# Crystals of space group P4/mmm that contain oxygen: formation energy, density and mean nearest-neighbour distance

The formation energy, density and mean nearest-neighbour distance given here for 12 crystals of space group P4/mmm that contain oxygen are results of SevenNet-l3i5 calculations carried out with SevenNet 0.13.0.

| crystal | formation energy (eV/atom) | density (g/cm³) | mean nearest-neighbour distance (Å) |
|---|---|---|---|
| NbO2F | -2.6226 | 3.8 | 1.9865 |
| Sr2CaTi3O9 | -3.1235 | 4.6 | 2.1179 |
| RbLaTi2O6 | -3.0069 | 5.5 | 2.1310 |
| Sr2HfTiO6 | -3.2403 | 6.2 | 2.1633 |
| Zr3TiO8 | -3.1228 | 5.7 | 2.1887 |
| SrPdO2 | -1.5998 | 6.4 | 2.2205 |
| Ba2RuSnO6 | -1.9094 | 6.9 | 2.2262 |
| Sr2ZrSnO6 | -2.6924 | 5.6 | 2.2348 |
| BaHf2SnO6 | -2.8994 | 8.1 | 2.2526 |
| CaRuSeO2 | -1.1442 | 5.1 | 2.2561 |
| Zr2CO | -1.6560 | 7.0 | 2.3043 |
| CaRuTeO2 | -0.8468 | 5.5 | 2.3401 |

The largest mean nearest-neighbour distance in the table is found for CaRuTeO2 (2.3401 Å), the smallest for NbO2F (1.9865 Å). Where the formation energy is higher, the mean nearest-neighbour distance is usually larger too. NbO2F does not follow this tendency. Compared with Zr3TiO8, it has the higher formation energy (-2.6226 eV/atom against -3.1228 eV/atom), but the smaller mean nearest-neighbour distance (1.9865 Å against 2.1887 Å). In addition, SrPdO2 deviates from the tendency when compared with BaHf2SnO6. Its formation energy is higher (-1.5998 eV/atom compared with -2.8994 eV/atom), whereas its mean nearest-neighbour distance is smaller than that of BaHf2SnO6 (2.2205 Å compared with 2.2526 Å).